# Mean nearest-neighbour distance and density for a set of crystals that contain boron

Values: mean nearest-neighbour distance and density of 9 crystals that contain boron, obtained from PET-OMAD-S calculations run in UPET 0.3.1. Mean atomic mass comes from the formula, not from the calculations.

| crystal | mean nearest-neighbour distance (Å) | density (g/cm³) | mean atomic mass (u) |
|---|---|---|---|
| AlB2N3 (Cm) | 1.5370 | 2.9 | 15 |
| AlB2N3 (P-4m2) | 1.6607 | 3.5 | 15 |
| AlBAsN (R3m) | 1.7887 | 4.3 | 32 |
| LiInB2C2 (Imm2) | 1.8433 | 4.0 | 28 |
| Sc3B2N5 (C2/m) | 1.8542 | 3.8 | 23 |
| BSi2Sb (I-42d) | 2.1728 | 4.3 | 47 |
| Ga2InB2P5 (I-4m2) | 2.1763 | 4.2 | 43 |
| InB3As4 (P-43m) | 2.1981 | 5.5 | 56 |
| Ti6Si2B (P-62m) | 2.4790 | 4.6 | 39 |

- In most pairs of crystals, the one with the higher mean atomic mass also has the higher density.
- The trend fails for BSi2Sb against Ti6Si2B. With the higher mean atomic mass (47 u against 39 u), BSi2Sb has the lower density (4.3 g/cm³ against 4.6 g/cm³).
- BSi2Sb has heavier atoms than Ti6Si2B, yet is less dense. The reason is the room they take up, 18.15 Å³ per atom against 14.28 Å³.
- Averaged over the 4 crystals that contain nitrogen, the density is 3.6 g/cm³, against 4.5 g/cm³ for the remainder.